For 8 films with (010) faces that contain germanium, the table gives the surface energy relative to the bulk and H2, ionisation energy and band gap that VASP 6.6.1 yields at the PBE level.

```
crystal	crystal structure	film	surface energy against bulk and H2 (J/m²)	ionisation energy (eV)	band gap (eV)
Si3Ge(010)	P2_1/m	7.8 Å, H-capped	0.18	4.865	1.66
Si4GeSn(010)	Imm2	4.0 Å, H-capped	0.18	4.812	1.53
SiGe3Sn2(010)	Cm	8.5 Å, H-capped	0.33	4.625	0.94
GeSn(010)	Imm2	6.6 Å, H-capped	0.40	4.617	0.79
Si5Ge(010)	Imm2	11.7 Å, H-capped	0.14	4.600	0.98
SiGe5(010)	Imm2	18.2 Å, H-capped	0.33	4.368	0.47
Si2GeSn3(010)	Imm2	6.5 Å, H-capped	0.32	4.345	0.36
Si2Ge3Sn(010)	Imm2	12.3 Å, H-capped	0.23	4.230	0.59
```

The ionisation energy ranges from 4.230 eV for Si2Ge3Sn(010) to 4.865 eV for Si3Ge(010). A higher ionisation energy tends to go with a larger band gap in this set. SiGe3Sn2(010) and Si5Ge(010) run against this tendency: SiGe3Sn2(010) has the higher ionisation energy of the two (4.625 eV against 4.600 eV), yet its band gap, 0.94 eV, is smaller than that of Si5Ge(010), 0.98 eV.